The minimum direct gap, mean nearest-neighbour distance and density shown for the following 9 crystals of four elements were obtained by calculation, with r2SCAN as the method and VASP as the code.

```
crystal	structure	minimum direct gap (eV)	mean nearest-neighbour distance (Å)	density (g/cm³)
TiSnPb2O6	I4/m	2.8	2.115	8.738
Ba2TaBiO6	Fm-3m	3.0	2.234	7.917
ZrHfGe2O8	I-4	4.8	1.835	7.239
Sr2SnPbO6	Fm-3m	0.5	2.220	6.938
Ba2MgSO6	Fm-3m	2.1	1.976	5.952
ZnCdSi2O6	R3	3.8	1.837	5.587
Cu2HgSiS4	Pmn2_1	0.7	2.232	5.225
ZnAl4CdO8	F-43m	3.9	1.936	4.905
Cs2NiBrCl5	I4mm	0.7	2.567	3.553
```

- On the whole, the minimum direct gap and the mean nearest-neighbour distance move in opposite directions: a larger minimum direct gap mostly goes with a smaller mean nearest-neighbour distance.
- Compare Ba2TaBiO6 with Sr2SnPbO6: the minimum direct gap is 3.0 eV for Ba2TaBiO6 and 0.5 eV for Sr2SnPbO6, so Ba2TaBiO6 has the larger minimum direct gap. Its mean nearest-neighbour distance, however, is larger, 2.234 Å against 2.220 Å.
- Of all entries, Sr2SnPbO6 shows the smallest minimum direct gap, 0.5 eV, while ZrHfGe2O8 shows the largest, 4.8 eV.

Not all of these crystals have necessarily been made. Calculations like these cannot tell, and some exist only on paper.